Calculated volume per atom and density of crystals of four elements

This table gives the volume per atom and density of 12 crystals of four elements as calculated with PET-OMAD-S in UPET. No calculation enters the mean atomic mass, which follows from the composition given by each formula.

| crystal | volume per atom (Å³) | mean atomic mass (u) | density (g/cm³) |
|---|---|---|---|
| Co3Pd2PtO6 (C2/m) | 10.1 | 56.7 | 9.4 |
| Ti2Nb2C3N (I4/mmm) | 10.4 | 41.4 | 6.6 |
| Sc2Ga3InN6 (Pm) | 10.6 | 41.5 | 6.5 |
| CaLiAlF6 (P312) | 11.6 | 20.9 | 3.0 |
| Sc2AlGa2N5 (I-4m2) | 12.3 | 32.6 | 4.4 |
| Ba2TiSnO6 (P4mm) | 13.4 | 53.7 | 6.6 |
| HfVSiGe (Pmm2) | 15.6 | 82.5 | 8.8 |
| LaTiTeO2 (P4/mmm) | 18.3 | 69.3 | 6.3 |
| GaCu2BSe4 (I-4) | 18.9 | 65.4 | 5.7 |
| GaInAg2S4 (I-4) | 22.4 | 66.1 | 4.9 |
| In2CuAgSe4 (I-4) | 25.6 | 89.6 | 5.8 |
| Cd8Te3SeS4 (P3m1) | 28.5 | 93.1 | 5.4 |

As a rule, where the mean atomic mass is higher, the volume per atom is larger too. The mean atomic mass of Co3Pd2PtO6 is higher than that of Sc2AlGa2N5, 56.7 u compared with 32.6 u, and still its volume per atom is smaller: 10.1 Å³ for Co3Pd2PtO6, 12.3 Å³ for Sc2AlGa2N5. The largest volume per atom in this set belongs to Cd8Te3SeS4 (28.5 Å³) and the smallest to Co3Pd2PtO6 (10.1 Å³).